**Crystals of space group C2/m that contain selenium: calculated band gap and formation energy**

The following table gives band gap and formation energy for 13 crystals of space group C2/m that contain selenium. The values were obtained with r2SCAN+D3(BJ), as implemented in GPAW. Mean atomic masses are obtained from the chemical formula, not from the calculations.

```
crystal       band gap (eV)  formation energy (eV/atom)  mean atomic mass (u)
TiSn3Se8              0.000                     -0.6211                    86
Ga6Te7Se2             0.000                     -0.3025                    98
TaSn3Se8              0.000                     -0.5296                    97
TaPt2Se6              0.000                     -0.5221                   116
HfPtSe4               0.171                     -0.9067                   115
Zr2TiSe6              0.240                     -1.4772                    78
Bi2Sb2Te5Se           0.294                     -0.2189                   138
ZrTi2Sn2Se10          0.306                     -0.9828                    81
Pt3SnSe8              0.333                     -0.4517                   111
Bi4Te3Se3             0.547                     -0.3391                   146
WMoTeSe3              0.820                     -0.5668                   107
Ga2In4Se9             0.878                     -0.6254                    87
Ga3Te2Se              1.271                     -0.4967                    91
```

Within this set, knowing the band gap of a crystal says little about its formation energy.